### Distance to the site's neighbours and change in volume per atom computed for point defects in crystals that contain silicon

What follows are calculated distance to the site's neighbours and change in volume per atom for 12 point defects in crystals that contain silicon. I did the calculations in VASP 6.6.1 at the PBE level.

```
crystal,crystal structure,defect,mean distance to neighbours (Å),change in volume (%)
TiSi2,Cmcm,10% Hf,2.731,1.591
Si3Ge3N8,P-6,16.7% Sb,2.064,3.318
Ni3Pd3Si2Ge,P-6,"Zn-doped, cell of 27 atoms",2.556,0.794
WSiC2,R3m,14.3% Ga,2.073,1.567
Al2Ga2SiO8,C2/m,"Sn-doped, cell of 26 atoms",2.044,3.595
SiC,I-4m2,"N-doped, +1% biaxial strain in the (001) plane, cell of 32 atoms",1.931,-0.609
Sc4Ir7Si6,Im-3m,"Ge-doped, cell of 34 atoms",2.580,0.438
Mg2SiGeN4,Pc,"Sb-doped, cell of 32 atoms",2.101,4.414
Si2Ge3Sn,P3m1,"V-doped, cell of 24 atoms",2.452,-2.771
HfSi3O8,P2/m,12.5% N,2.003,1.224
Si2N2O,Cmc2_1,"S-doped, cell of 30 atoms",2.235,2.740
ZnSiN2,Cm,"12.5% Au, +3% biaxial strain in the (11-20) plane",2.206,-0.401
```

The spread in distance to the site's neighbours is set by TiSi2 with 10% Hf, at 2.731 Å, and N-doped SiC, at 1.931 Å. As far as I can tell, knowing the distance to the site's neighbours of a crystal in this set tells you little about its change in volume per atom. With a distance to the site's neighbours of 2.235 Å, S-doped Si2N2O is close to ZnSiN2 with 12.5% Au at 2.206 Å. Their changes in volume per atom, though, are 2.740 % and -0.401 %.